Values of work function and density of states near the Fermi level for films with (0001) faces

We calculated the work function and density of states near the Fermi level of 11 films with (0001) faces with LDA, using GPAW, and collected the results in this table. All geometries were relaxed with PBE first, and the values here were calculated on those.

| crystal | crystal structure | film | work function (eV) | DOS within 0.2 eV of the Fermi level (states/eV per atom) |
|---|---|---|---|---|
| Sn(0001) | P6_3/mmc | 7.7 Å, H-capped | 4.80 | 0.0 |
| Ag(0001) | – | 7 Å, Ag at the surface | 4.87 | 0.3 |
| Mg3Au(0001) | P6_3/mmc | 4.3 Å | 3.18 | 0.3 |
| Al2Tl3(0001) | – | 14 Å, Al at the surface | 4.13 | 0.5 |
| Tl(0001) | – | 14 Å, Tl at the surface | 3.85 | 0.5 |
| Tl3Cd2(0001) | – | 14 Å, Cd at the surface | 4.21 | 0.6 |
| Co(0001) | P6_3/mmc | 14.1 Å | 5.33 | 0.9 |
| Zr(0001) | P6/mmm | 14.7 Å | 3.68 | 1.2 |
| Ti(0001) | hcp | 18.6 Å | 4.58 | 1.4 |
| Pt2Rh(0001) | – | 14 Å, Pt at the surface | 5.99 | 2.1 |
| LuY(0001) | – | 11 Å, Y at the surface | 3.49 | 2.3 |

Pt2Rh(0001) comes out on top for work function with 5.99 eV, while Mg3Au(0001) sits at the bottom with 3.18 eV. In this table, the density of states near the Fermi level and the work function don't seem to be related in any clear way.